VASP calculations at the PBE+rVV10L level gave the band gaps of the 15 crystals of space group Cm listed here. Before these calculations, each structure was relaxed with PBE. The column for mean atomic mass is derived from the formula alone.

| crystal | band gap (eV) | mean atomic mass (u) |
|---|---|---|
| AlGaO3 | 2.96 | 29 |
| ScGaO3 | 2.74 | 33 |
| GaInO3 | 1.03 | 47 |
| Si6GeSnC8 | 0.79 | 28 |
| Al2Ga3In3N8 | 0.71 | 45 |
| AlGaIn2AsP3 | 0.67 | 62 |
| AlGa3In3BN8 | 0.63 | 44 |
| Ge3Sn2Te5 | 0.24 | 109 |
| Ag2As2Te3S3 | 0.00 | 84 |
| MnFe5Ge2Sn2 | 0.00 | 72 |
| Cu2As2TeSe2S3 | 0.00 | 66 |
| Au2As2TeSe2S3 | 0.00 | 93 |
| Ag2As2Te2SeS3 | 0.00 | 80 |
| Ag2As2TeSe2S3 | 0.00 | 75 |
| Ge7Sn | 0.00 | 78 |

As a rule, a larger band gap goes with a lower mean atomic mass in this table. One exception: Ge3Sn2Te5 has a larger band gap than MnFe5Ge2Sn2 (0.24 eV against 0.00 eV), while its mean atomic mass is higher (109 u against 72 u). The tendency also fails for ScGaO3 and Si6GeSnC8. Although the band gap of ScGaO3 is larger (2.74 eV against 0.79 eV), its mean atomic mass is higher (33 u against 28 u for Si6GeSnC8). Averaged over the 3 crystals that contain oxygen, the band gap is 2.24 eV. The remaining crystals average 0.25 eV.